### Results for crystals that contain molybdenum: minimum direct gap and effective hole mass

Using GPAW 26.7.0 and PBE, we obtained the minimum direct gap and effective hole mass of 12 crystals that contain molybdenum, listed in the table that follows. Before the calculations reported here, each structure was relaxed with PBE+D3(BJ).

```
crystal	minimum direct gap (eV)	hole mass (mₑ)
MoS2 (P6_3/mmc)	1.685	0.705
MoSeS (R3m)	1.649	0.779
WMo3S8 (P-6m2)	1.559	0.720
WMo3S8 (Pmm2)	1.411	0.700
WMoO4 (Cm)	1.358	0.479
MoTeSe (P6_3mc)	1.284	1.087
WMoSe4 (P-3m1)	1.283	0.922
W2MoSe3S3 (Cm)	1.250	0.767
Mo2TeSe3 (P3m1)	1.079	1.196
WMoTeSe3 (Pmc2_1)	1.003	1.028
WMoTeSe3 (P2/m)	0.995	1.089
Mo2TeSe3 (Pmc2_1)	0.940	1.080
```

The effective hole mass ranges from 0.479 mₑ for WMoO4 to 1.196 mₑ for Mo2TeSe3 (P3m1). As a rule, though not a strict one, the minimum direct gap decreases as the effective hole mass increases. One departure concerns MoSeS and WMoO4. With 0.779 mₑ, MoSeS has a larger effective hole mass than WMoO4 with 0.479 mₑ, but its minimum direct gap is larger: 1.649 eV compared with 1.358 eV.